## Crystals of space group I4/mmm: density and mean nearest-neighbour distance

Listed here are 10 crystals of space group I4/mmm together with their density and mean nearest-neighbour distance, each calculated with MACE-MPA-0 in MACE 0.3.16.

| crystal | density (g/cm³) | mean nearest-neighbour distance (Å) |
|---|---|---|
| Zr2Cu | 6.960 | 2.8742 |
| CsRbK2Nb4O12 | 5.186 | 2.2162 |
| Al8Co | 3.324 | 2.6704 |
| NdAu2Sn2 | 10.449 | 2.9111 |
| RuGe2 | 8.888 | 2.6783 |
| CaRu2P2 | 6.159 | 2.5103 |
| Zr4As4C | 4.729 | 2.5250 |
| TiPb2O4 | 8.616 | 2.1512 |
| Hf3Ti2O10 | 8.489 | 2.1456 |
| K2Na2I2O | 2.913 | 2.6208 |

The highest density in the table belongs to NdAu2Sn2, at 10.449 g/cm³. The lowest belongs to K2Na2I2O, at 2.913 g/cm³. The table does not suggest any clear connection between the density and the mean nearest-neighbour distance.